# Table of density, volume per atom and effective electron mass for crystals that contain tellurium

We calculate the density, volume per atom and effective electron mass of 6 crystals that contain tellurium with PBEsol, using GPAW 26.7.0, and collect the results below.

| crystal | density (g/cm³) | volume per atom (Å³) | electron mass (mₑ) |
|---|---|---|---|
| K2TeI3Cl3 (R3m) | 3.5 | 37.0 | 0.4 |
| Mg6Te5Se (P31m) | 3.7 | 32.0 | 0.2 |
| Rb2TeI3Cl3 (R3m) | 3.8 | 37.7 | 0.4 |
| LiAlTe2 (I-42d) | 4.0 | 29.6 | 0.4 |
| SrMnTeO6 (P312) | 5.0 | 13.4 | 0.9 |
| GePbTe2 (Pm) | 7.2 | 30.6 | 0.2 |

The density ranges from 3.5 g/cm³ for K2TeI3Cl3 up to 7.2 g/cm³ for GePbTe2. The density and the volume per atom mostly move in opposite directions across the table. One exception is Rb2TeI3Cl3 compared with K2TeI3Cl3. Its density is higher (3.8 g/cm³ against 3.5 g/cm³), while its volume per atom is larger (37.7 Å³ against 37.0 Å³). Density is mean atomic mass divided by volume per atom. For Rb2TeI3Cl3 the mean atomic mass is 87.29 u, against 76.98 u for K2TeI3Cl3, and this is enough to make Rb2TeI3Cl3 the denser crystal although its volume per atom is larger.